## Bulk modulus and volume per atom computed for crystals of three elements

Below are the bulk modulus and volume per atom of 10 crystals of three elements. The calculations used MACE-MPA-0 as implemented in MACE 0.3.16.

| crystal | bulk modulus (GPa) | volume per atom (Å³) |
|---|---|---|
| Ta5CrC6 (Cmmm) | 351.7 | 10.823 |
| HfTi2C3 (P-3m1) | 252.9 | 11.031 |
| Fe2Co2N (P4/mmm) | 210.8 | 10.509 |
| TiNbO4 (P-42_1m) | 195.2 | 11.527 |
| YSc2N3 (P-3m1) | 186.7 | 12.625 |
| Cd2SO (P4/mmm) | 104.7 | 17.001 |
| KGaO2 (R-3m) | 103.5 | 12.548 |
| Al2B3Sb5 (C2) | 78.4 | 22.410 |
| Hg5Se2S3 (R3m) | 43.8 | 28.666 |
| Ta3SnTe6 (P6_3/mcm) | 34.2 | 29.646 |

The bulk modulus is highest for Ta5CrC6, at 351.7 GPa, and lowest for Ta3SnTe6, at 34.2 GPa. There is a tendency for the volume per atom to be smaller when the bulk modulus is higher. Ta5CrC6 and Fe2Co2N go against this tendency. Ta5CrC6 has the higher bulk modulus (351.7 GPa against 210.8 GPa), yet its volume per atom is larger: 10.823 Å³ against 10.509 Å³.